### Calculated density of states near the Fermi level, surface energy and work function of films that contain palladium

This table contains calculated density of states near the Fermi level, surface energy and work function for 10 films that contain palladium. Method: PBE. Program: Quantum ESPRESSO.

| crystal | crystal structure | film | DOS within 0.2 eV of the Fermi level (states/eV per atom) | surface energy (J/m²) | work function (eV) |
|---|---|---|---|---|---|
| PdIr(10-11) | R-3m | 7.1 Å | 1.444 | 1.95 | 5.061 |
| TiPdGe(10-10) | P-62m | 9.6 Å | 0.908 | 1.71 | 4.418 |
| NbPdSi(001) | Pnma | 11.2 Å | 0.700 | 2.19 | 4.227 |
| NiPdSi(110) | half-Heusler | 7.8 Å | 0.614 | 1.31 | 4.777 |
| HfPd2(110) | I4/mmm | 7.3 Å | 0.565 | 1.46 | 4.342 |
| LiMgHgPd(110) | F-43m | 6.9 Å | 0.503 | 0.84 | 3.917 |
| AlPd2(010) | Pnma | 6.2 Å | 0.463 | 1.56 | 4.658 |
| Pd2SiGe(100) | Pmn2_1 | 8.7 Å | 0.412 | 1.18 | 4.570 |
| PdPtSn8(100) | C222 | 9.8 Å | 0.406 | 0.67 | 4.245 |
| Ag3Pd(100) | Pnnm | 5.0 Å | 0.352 | 0.87 | 4.522 |

- Where the density of states near the Fermi level is higher, the surface energy is mostly higher as well.
- An exception is NiPdSi(110): its density of states near the Fermi level is higher than that of AlPd2(010) (0.614 states/eV per atom against 0.463 states/eV per atom), but its surface energy is lower (1.31 J/m² against 1.56 J/m²).
- Ag3Pd(100) has the lowest density of states near the Fermi level in the table, at 0.352 states/eV per atom. The highest density of states near the Fermi level, 1.444 states/eV per atom, is found for PdIr(10-11).